# Crystals of space group Fm-3m and their calculated net spin moment per atom and mean nearest-neighbour distance

For 12 crystals of space group Fm-3m, the net spin moment per atom and mean nearest-neighbour distance given here were obtained from r2SCAN calculations carried out with VASP.

| crystal | net moment per atom (μB) | mean nearest-neighbour distance (Å) |
|---|---|---|
| Ba2NbRuO6 | 0.10 | 2.19 |
| Cs2NaVCl6 | 0.20 | 2.69 |
| Cs2CrF6 | 0.22 | 2.14 |
| La2TiCoO6 | 0.30 | 2.10 |
| Sr2RuBiO6 | 0.30 | 2.18 |
| Na6MnCl8 | 0.33 | 2.67 |
| HfCoF6 | 0.38 | 1.99 |
| Sr2FeWSe6 | 0.40 | 2.71 |
| Ba2NbFeO6 | 0.50 | 2.18 |
| Sr2MnWO6 | 0.50 | 2.12 |
| Co7Pt | 1.71 | 2.54 |
| Mn3Sn | 2.75 | 2.76 |

The net spin moment per atom and the mean nearest-neighbour distance show no clear relation to each other in this table. At one end of the range stands Mn3Sn, whose mean nearest-neighbour distance of 2.76 Å is the largest in the table, and at the other end HfCoF6, with 1.99 Å.